# Minimum optical phonon frequency, Fermi velocity, maximum zone-centre phonon frequency without LO shift and lattice parameter a in a set of crystals with the half-Heusler structure

The following table contains calculated values: the minimum optical phonon frequency, Fermi velocity, maximum zone-centre phonon frequency without LO shift and lattice parameter a of 9 crystals with the half-Heusler structure, obtained with r2SCAN in VASP.

| crystal | min. optical phonon at Γ (cm⁻¹) | mean Fermi velocity (×10⁵ m/s) | max. phonon at Γ, no LO shift (cm⁻¹) | a (Å) |
|---|---|---|---|---|
| ScPdSn | 149.61 | 3.70 | 210 | 6.3790 |
| CuPtSb | 134.24 | 9.31 | 175 | 6.0931 |
| MnAuSb | 122.37 | 5.37 | 136 | 6.4224 |
| ScInSn | 95.59 | 4.34 | 160 | 6.8821 |
| YCdPd | 114.74 | 5.46 | 147 | 6.6310 |
| LuAlAu | 127.58 | 2.75 | 204 | 6.4746 |
| MgPtSb | 134.97 | 8.49 | 239 | 6.2877 |
| AlInPt | 163.59 | 11.33 | 215 | 6.1785 |
| YPdGe | 109.18 | 2.98 | 179 | 6.3941 |

A tendency can be seen in the table: a higher minimum optical phonon frequency mostly comes with a smaller lattice parameter a. An exception is ScPdSn. Its minimum optical phonon frequency of 149.61 cm⁻¹ exceeds the 134.24 cm⁻¹ of CuPtSb, but its lattice parameter a, 6.3790 Å, is larger than that of CuPtSb, 6.0931 Å. Another case that does not follow the tendency concerns LuAlAu and YPdGe. LuAlAu has the higher minimum optical phonon frequency of the two (127.58 cm⁻¹ compared with 109.18 cm⁻¹), whereas its lattice parameter a is larger, at 6.4746 Å compared with 6.3941 Å for YPdGe. The lattice parameter a is largest for ScInSn, at 6.8821 Å, and smallest for CuPtSb, at 6.0931 Å.